Computed substitution energy and change in volume per atom for a set of arsenic-doped crystals

This section turns to 8 arsenic-doped crystals, whose substitution energy and change in volume per atom were computed with PBEsol as implemented in the unnamed plane-wave code and are listed in the table that follows.

```
crystal   crystal structure                      defect  substitution energy (eV)  change in volume (%)
Cd3SeS2               P-3m1  As-doped, cell of 24 atoms                       1.8                 0.984
ZnGa2S4               P-42m  As-doped, cell of 28 atoms                       2.1                 1.321
W4Si5Ge3               Amm2  As-doped, cell of 24 atoms                       0.4                 0.214
WSiGe                    Cm  As-doped, cell of 36 atoms                       1.0                 0.639
TaN                 WC type  As-doped, cell of 36 atoms                       5.3                 3.493
InCdSbTe                R3m  As-doped, cell of 28 atoms                      -0.2                -1.449
Ti2CuSb3              P-4m2  As-doped, cell of 24 atoms                      -0.3                -1.361
Ge7Pb                  Pmm2  As-doped, cell of 32 atoms                       0.2                 0.810
```

Within this set, As-doped TaN has the largest change in volume per atom, at 3.493 %, whereas As-doped InCdSbTe has the smallest change in volume per atom, at -1.449 %. As a rough tendency, rather than a strict rule, the substitution energy is higher for those crystals whose change in volume per atom is larger. The comparison between As-doped Ti2CuSb3 and As-doped InCdSbTe does not fit this picture. The change in volume per atom of As-doped Ti2CuSb3 is -1.361 %, larger than the -1.449 % of As-doped InCdSbTe, but the substitution energy of As-doped Ti2CuSb3 is lower, at -0.3 eV compared with -0.2 eV.

The defect energies are those of neutral defects, with atoms exchanged with the pure elements.